Calculated volume per atom and bulk modulus of crystals that contain gallium

Below are 17 crystals that contain gallium with their volume per atom and bulk modulus, calculated with rev-vdW-DF2 using VASP 6.6.1.

```
crystal	structure	volume per atom (Å³)	bulk modulus (GPa)
GaInS2	Cm	22.19	33.22
YGa3	Cu3Au type	19.20	69.64
GaB5N6	P-62m	9.64	128.79
Ga5BN6	P-62m	12.83	94.63
Ga2TeSe	R3m	27.83	26.77
GaTe	P6_3/mmc	30.80	23.95
AlGaSbP	Pmm2	24.83	61.99
Ga3InS4	Cm	22.83	32.36
LiGa3	Cu3Au type	16.60	46.80
GaSe	P6_3/mmc	25.02	29.24
AlGaIn2Te4	P3m1	33.56	22.80
GaP	P-6m2	23.30	41.47
Ga4As	P-43m	22.09	41.82
GaTe	P-6m2	30.66	24.62
GaInSe2	R3m	27.23	27.13
GaSBr	Pmmn	23.06	27.63
MgGa3	Cu3Au type	18.43	49.00
```

Where the bulk modulus is higher, the volume per atom is usually smaller. The tendency does not hold for AlGaSbP and GaInS2. With 61.99 GPa, AlGaSbP has a higher bulk modulus than GaInS2 (33.22 GPa), while its volume per atom, 24.83 Å³, is larger than that of GaInS2 (22.19 Å³). In the table, 4 crystals contain tellurium. Their mean bulk modulus is 24.54 GPa, compared with 52.59 GPa for the rest.